The following table contains calculated values: the densities of states near the Fermi level of 11 crystals that contain nickel, obtained with r2SCAN+rVV10 in VASP. The crystal structures had been relaxed with PBEsol before these calculations. Unlike the other columns, the mean atomic mass is not calculated but taken from the formula.

| crystal | mean atomic mass (u) | DOS within 0.2 eV of the Fermi level (states/eV per atom) |
|---|---|---|
| Al3CoNi2 (P4/mmm) | 42.9 | 0.44 |
| CoNiSi2 (Pmn2_1) | 43.4 | 0.29 |
| NiCu3 (Cu3Au type) | 62.3 | 0.49 |
| ScNbNi2 (Pm) | 63.8 | 0.60 |
| NiRu (CsCl type) | 79.9 | 1.03 |
| NiW2B2 (Immm) | 89.6 | 0.29 |
| AlNi2AuSb2 (R3m) | 97.5 | 0.38 |
| CoNi2Sn6 (I4/mmm) | 98.7 | 0.35 |
| CoNiSn4 (P4/mmm) | 98.7 | 0.31 |
| GaNi2Bi (Pmc2_1) | 99.0 | 0.32 |
| LaIn2Ni (Cmmm) | 106.8 | 0.62 |

The mean atomic mass does not follow the density of states near the Fermi level in any evident way here.